Calculated densities of states near the Fermi level for a set of crystals of space group R-3m

The table lists densities of states near the Fermi level for 11 crystals of space group R-3m, calculated at the TPSS level with VASP 6.6.1. Before these calculations, each structure was relaxed with PBEsol. Mean atomic masses are taken from the formulas rather than computed.

```json
[
  {"crystal": "WMo", "DOS within 0.2 eV of the Fermi level (states/eV per atom)": 0.764, "mean atomic mass (u)": 139.90},
  {"crystal": "LaPt2Si", "DOS within 0.2 eV of the Fermi level (states/eV per atom)": 0.441, "mean atomic mass (u)": 139.29},
  {"crystal": "GeBi2Te2Se2", "DOS within 0.2 eV of the Fermi level (states/eV per atom)": 0.417, "mean atomic mass (u)": 129.10},
  {"crystal": "GeSb2Te2Se2", "DOS within 0.2 eV of the Fermi level (states/eV per atom)": 0.437, "mean atomic mass (u)": 104.18},
  {"crystal": "Hf2NO", "DOS within 0.2 eV of the Fermi level (states/eV per atom)": 0.401, "mean atomic mass (u)": 96.75},
  {"crystal": "NbMo", "DOS within 0.2 eV of the Fermi level (states/eV per atom)": 0.878, "mean atomic mass (u)": 94.43},
  {"crystal": "Hf4VN5", "DOS within 0.2 eV of the Fermi level (states/eV per atom)": 0.406, "mean atomic mass (u)": 83.49},
  {"crystal": "InCu3O2", "DOS within 0.2 eV of the Fermi level (states/eV per atom)": 0.086, "mean atomic mass (u)": 56.24},
  {"crystal": "Ga2CO", "DOS within 0.2 eV of the Fermi level (states/eV per atom)": 0.130, "mean atomic mass (u)": 41.86},
  {"crystal": "Li4InAgSi2", "DOS within 0.2 eV of the Fermi level (states/eV per atom)": 0.317, "mean atomic mass (u)": 38.33},
  {"crystal": "Na6CS", "DOS within 0.2 eV of the Fermi level (states/eV per atom)": 0.152, "mean atomic mass (u)": 22.75}
]
```

A higher mean atomic mass tends to go with a higher density of states near the Fermi level. Counter to this, the density of states near the Fermi level of GeBi2Te2Se2 (0.417 states/eV per atom) is lower than that of NbMo (0.878 states/eV per atom), although GeBi2Te2Se2 has the higher mean atomic mass (129.10 u against 94.43 u). The density of states near the Fermi level ranges from 0.086 states/eV per atom for InCu3O2 to 0.878 states/eV per atom for NbMo. For WMo and LaPt2Si, the mean atomic masses are close (139.90 u, 139.29 u), the densities of states near the Fermi level distinctly apart (0.764 states/eV per atom, 0.441 states/eV per atom). Crystals that contain oxygen (3 in total) average 0.206 states/eV per atom in density of states near the Fermi level, the others 0.476 states/eV per atom.